# Results for point defects in crystals that contain titanium: maximum shift of a host atom, defect formation energy and outward shift of the neighbours

Below are 12 point defects in crystals that contain titanium with their maximum shift of a host atom, defect formation energy and outward shift of the neighbours. The values come from calculations with PET-OMat-S, run in UPET.

| crystal | crystal structure | defect | max. shift of a host atom (Å) | defect formation energy (eV) | mean outward shift of neighbours (Å) |
|---|---|---|---|---|---|
| TiNbAl2Ru4 | R-3m | Ru vacancy (next to 4 Al, 3 Nb and 1 Ti), cell of 31 atoms | 0.1 | 2.29 | -0.04 |
| Ti4Si3Ge | P2/m | Si vacancy (site 2 of 3), cell of 31 atoms | 0.1 | 2.05 | -0.01 |
| TiAlRu2 | P4/mmm | Ru vacancy, cell of 31 atoms | 0.0 | 2.25 | 0.00 |
| Ti4C3N | R-3m | N-on-C antisite (site 2 of 2), cell of 32 atoms | 0.0 | -2.07 | 0.00 |
| Ti2TaNbRu4 | P4/mmm | Nb-on-Ru antisite, cell of 32 atoms | 0.0 | -0.06 | 0.00 |
| TiFe2Sn | Heusler | Sn-on-Ti antisite, cell of 32 atoms | 0.0 | 2.30 | 0.01 |
| Ti4Pt4SiGe3 | Amm2 | Ge vacancy (site 2 of 2), cell of 23 atoms | 0.0 | 3.46 | 0.02 |
| TiTaC2 | P4/mmm | Ta vacancy, cell of 31 atoms | 0.1 | 5.76 | 0.03 |
| Ti8C5 | R-3m | C vacancy (site 1 of 3), cell of 25 atoms | 0.1 | 2.66 | 0.05 |
| HfTiN2 | Pmmn | N vacancy (next to 2 Hf and 4 Ti), cell of 31 atoms | 0.1 | 3.26 | 0.08 |
| TiIr2RuO8 | Pmmm | Ir vacancy (site 1 of 2), cell of 23 atoms | 0.2 | 2.88 | 0.13 |
| HfTiO4 | C2/m | Hf vacancy, cell of 35 atoms | 0.4 | 16.54 | 0.16 |

At 16.54 eV, the defect formation energy of the Hf vacancy in HfTiO4 is the highest here. The defect formation energy of the N-on-C antisite in Ti4C3N, -2.07 eV, is the lowest. The outward shift of the neighbours and the defect formation energy tend to go together. A larger outward shift of the neighbours usually comes with a higher defect formation energy. An exception is the N-on-C antisite in Ti4C3N. It has a larger outward shift of the neighbours than the Ru vacancy in TiNbAl2Ru4 (0.00 Å and -0.04 Å), yet a lower defect formation energy (-2.07 eV and 2.29 eV). The defects carry no charge. Atoms are exchanged with the pure elements in the energies given.